Selected crystals of three elements and their calculated volume per atom and density

For 10 crystals of three elements, the volume per atom and density given here were obtained from calculations with LDA, performed in SIESTA 5.4.2. Of the quantities listed, the mean atomic mass alone is taken from the formula and not from the calculations.

| crystal | volume per atom (Å³) | mean atomic mass (u) | density (g/cm³) |
|---|---|---|---|
| BiSbTe2 (P3m1) | 32.764 | 146.5 | 7.424 |
| SiPbP2 (R3m) | 25.400 | 74.3 | 4.858 |
| Nb2Se3S (P3m1) | 20.469 | 75.8 | 6.149 |
| TaMoSe4 (Cm) | 20.002 | 98.8 | 8.202 |
| LiMgAs (half-Heusler) | 19.057 | 35.4 | 3.084 |
| NaLiS (half-Heusler) | 18.789 | 20.7 | 1.826 |
| Ge2SnO6 (C222) | 17.578 | 40.0 | 3.778 |
| ZrTiSi4 (Amm2) | 14.875 | 41.9 | 4.678 |
| CdHg3O4 (Pm-3m) | 13.382 | 97.3 | 12.070 |
| Cd2SnO4 (Pbam) | 12.410 | 58.2 | 7.790 |

The table shows a tendency for the mean atomic mass to increase along with the density, such that crystals with a higher density mostly have a higher mean atomic mass. One deviation concerns CdHg3O4 and BiSbTe2. The density is higher for CdHg3O4, at 12.070 g/cm³ against 7.424 g/cm³, but the mean atomic mass of CdHg3O4, 97.3 u, is lower than that of BiSbTe2, 146.5 u. Although the atoms of BiSbTe2 are heavier, it is the less dense of the two, because they occupy more space: a volume per atom of 32.764 Å³ against 13.382 Å³ for CdHg3O4. Since density equals the mean atomic mass divided by the volume per atom, this larger volume accounts for the result. Of all the entries, CdHg3O4 shows the highest density (12.070 g/cm³), while NaLiS shows the lowest density (1.826 g/cm³).